### Results for crystals that contain oxygen: minimum direct gaps

Calculations with WC in Quantum ESPRESSO were made for 12 crystals that contain oxygen, and the minimum direct gaps obtained from them are listed below. The atomic positions and cells had been relaxed with PBEsol before the present calculations were made. The mean atomic mass was derived from the formula of each crystal rather than from the calculations.

```
crystal,mean atomic mass (u),minimum direct gap (eV)
Tl2MoO6 (P-31m),67,1.16
Hf3SnO8 (Pmmm),65,1.98
La5YO9 (Cm),62,3.91
Ba2HfTiO6 (Amm2),60,3.03
BaTi2PbO6 (Amm2),54,2.46
PbAs2O6 (P-31m),50,2.57
SnO2 (P2_1),50,2.16
Ba2SrTi3O9 (Cm),43,2.35
ZrHfTi2O8 (P422),41,3.06
Nb2O5 (I4/mmm),38,1.00
NaNbO3 (Amm2),33,2.96
TiO2 (I4_1/amd),27,2.45
```

The largest minimum direct gap in the table was that of La5YO9, 3.91 eV, and the smallest was that of Nb2O5, 1.00 eV. Across these crystals, the mean atomic mass did not follow the minimum direct gap in any recognisable way.